Table of density and volume per atom for elemental crystals

The following density and volume per atom of 9 elemental crystals were calculated with VASP 6.6.1 at the PBEsol+D4 level.

```
crystal       density (g/cm³)  volume per atom (Å³)
Cd (bcc)                  9.0                  20.7
Tc (hcp)                 11.7                  13.8
Si (diamond)              2.4                  19.8
Bi (bcc)                 11.9                  29.2
Rh (fcc)                 12.9                  13.3
Pb (bcc)                 11.9                  28.8
Tl (hcp)                 12.2                  27.7
Ag (fcc)                 11.1                  16.2
Se (P3_121)               5.7                  22.8
```

No clear link between volume per atom and density appears among these crystals. Density in g/cm³ equals 1.6605 times the mean atomic mass in u, divided by the volume per atom in Å³. Among these crystals, the highest density belongs to Rh and the lowest density to Si.